The defect formation energy, maximum shift of a host atom and outward shift of the neighbours of 7 point defects in crystals that contain zinc were computed at the SevenNet-0 level with SevenNet 0.13.0. The table below gives the results.

```
crystal	crystal structure	defect	defect formation energy (eV)	max. shift of a host atom (Å)	mean outward shift of neighbours (Å)
ZnCdO2	P3m1	O vacancy (site 4 of 6), cell of 35 atoms	3.82	0.440	0.40
ZnO	P4_2/mnm	Zn vacancy, +3% biaxial strain in the (001) plane, cell of 31 atoms	2.22	0.382	0.30
Mg2Zn3S5	R3m	Mg-on-Zn antisite (site 3 of 3), cell of 30 atoms	-1.19	0.065	0.06
MgZnCd2S4	P3m1	Zn vacancy, +0.5% biaxial strain in the (0001) plane, cell of 31 atoms	3.54	0.099	0.01
Mg2ZnCdTe4	Cm	Mg-on-Cd antisite, cell of 32 atoms	-0.83	0.045	-0.04
ZnCd5Se3S3	P3m1	S-on-Se antisite (site 3 of 3), cell of 36 atoms	-0.07	0.110	-0.09
ZnS	I-4m2	Zn vacancy, −1% biaxial strain in the (001) plane, cell of 31 atoms	1.56	0.110	-0.10
```

Of all entries, the O vacancy in ZnCdO2 gave the largest maximum shift of a host atom (0.440 Å) and the Mg-on-Cd antisite in Mg2ZnCdTe4 the smallest (0.045 Å). Crystals with a larger maximum shift of a host atom mostly had a higher defect formation energy as well. The S-on-Se antisite in ZnCd5Se3S3 and the Zn vacancy in MgZnCd2S4 went against this tendency. The S-on-Se antisite in ZnCd5Se3S3 had the larger maximum shift of a host atom (0.110 Å against 0.099 Å), yet its defect formation energy (-0.07 eV) was lower than that of the Zn vacancy in MgZnCd2S4 (3.54 eV). For the 4 entries that contain sulfur, the mean maximum shift of a host atom came to 0.096 Å. For the others it came to 0.289 Å. Defect energies were given for neutral defects, with atoms exchanged against the pure elements.